Films that contain ruthenium and their calculated mean nearest-neighbour distance and surface energy

For 13 films that contain ruthenium, the mean nearest-neighbour distance and surface energy were computed at the PET-OMAD-S level with UPET. The results are collected in the table.

| crystal | crystal structure | film | mean nearest-neighbour distance (Å) | surface energy (J/m²) |
|---|---|---|---|---|
| ScRu(110) | CsCl type | 6.7 Å | 2.6947 | 2.068 |
| AgIrRu2(110) | Pmmm | 8.9 Å | 2.5992 | 2.022 |
| Ru2Si(001) | Pnma | 3.7 Å | 2.3884 | 2.697 |
| RhRu(100) | C2 | 12.6 Å | 2.5897 | 3.002 |
| LuRu2Si2(100) | I4/mmm | 8.3 Å | 2.4669 | 2.316 |
| RuGe(001) | P2_13 | 7.3 Å | 2.4716 | 1.889 |
| Mg3Ru2(001) | P4_132 | 7.0 Å | 2.6011 | 1.436 |
| TiTaRu2(110) | P4/mmm | 6.6 Å | 2.6351 | 2.444 |
| Al2Ru(100) | I4/mmm | 9.4 Å | 2.5419 | 2.518 |
| Al4RuMo(100) | Cmmm | 9.1 Å | 2.6026 | 1.856 |
| RuPSe(010) | P2_1/c | 8.9 Å | 2.3104 | 1.298 |
| Al4CuRu(100) | I422 | 11.9 Å | 2.4890 | 1.822 |
| AlCuRu(110) | half-Heusler | 7.9 Å | 2.4298 | 1.629 |

Among the crystals listed, ScRu(110) has the largest mean nearest-neighbour distance, at 2.6947 Å, and RuPSe(010) the smallest, at 2.3104 Å. No systematic connection is found between the mean nearest-neighbour distance and the surface energy of the crystals listed. A close match in the mean nearest-neighbour distance is found between AgIrRu2(110) and RhRu(100) (2.5992 Å and 2.5897 Å). Their surface energies, 2.022 J/m² and 3.002 J/m², are clearly apart.